Exercise: surface energy and mean nearest-neighbour distance of films with (0001) faces that contain silver

We consider 7 films with (0001) faces that contain silver. For each of them, surface energy and mean nearest-neighbour distance were calculated with EAM, using LAMMPS.

| crystal | crystal structure | film | surface energy (J/m²) | mean nearest-neighbour distance (Å) |
|---|---|---|---|---|
| Ag2Au(0001) | CdI2 type | 14.5 Å | 0.783 | 2.853 |
| Ag2Au7(0001) | P-31m | 14.2 Å | 1.038 | 2.818 |
| Ag3Au(0001) | P6_3/mmc | 7.0 Å | 0.938 | 2.830 |
| Ag(0001) | P6_3/mmc | 7.1 Å | 0.617 | 2.867 |
| AgAu2(0001) | CdI2 type | 14.1 Å | 1.121 | 2.841 |
| AlAg(0001) | R-3m | 9.0 Å | 0.815 | 2.849 |
| Ag3Au2(0001) | R-3m | 11.8 Å | 0.784 | 2.851 |

There is a general trend between the surface energy and the mean nearest-neighbour distance. It is not strict, but a higher surface energy mostly means a smaller mean nearest-neighbour distance. An exception to the trend: AgAu2(0001) has a higher surface energy than Ag2Au7(0001) (1.121 J/m² against 1.038 J/m²), but a larger mean nearest-neighbour distance (2.841 Å against 2.818 Å). Look at the column for the surface energy. Its largest entry, 1.121 J/m², is that of AgAu2(0001). Its smallest entry, 0.617 J/m², is that of Ag(0001).